We calculated the density and density of states near the Fermi level of 9 crystals of space group P3m1 with PBE, using CP2K 2026.2. The results are collected in the table.

```
crystal     density (g/cm³)  DOS within 0.2 eV of the Fermi level (states/eV per atom)
Si3Sn4C               4.674                                                       0.08
AlGa3As2N2            4.945                                                       0.15
ZrHfAlN3              8.574                                                       0.15
AlGa2AsN2             5.024                                                       0.15
LaTiAl2O6             5.107                                                       0.19
InCuAg                8.837                                                       0.27
HfWC                 14.783                                                       0.31
HfCrCN               10.434                                                       0.41
ZrTaWN3              12.669                                                       0.46
```

The highest density of states near the Fermi level in the table belongs to ZrTaWN3, at 0.46 states/eV per atom. The lowest belongs to Si3Sn4C, at 0.08 states/eV per atom. If one sorts the crystals by density, the density of states near the Fermi level mostly increases along with it: a higher density tends to come with a higher density of states near the Fermi level. Compare ZrHfAlN3 with LaTiAl2O6. The density of ZrHfAlN3 is higher (8.574 g/cm³ against 5.107 g/cm³), while its density of states near the Fermi level is lower (0.15 states/eV per atom against 0.19 states/eV per atom), contrary to the tendency.

Calculations of this kind do not show whether all of these crystals can be made, and some of them exist only on paper.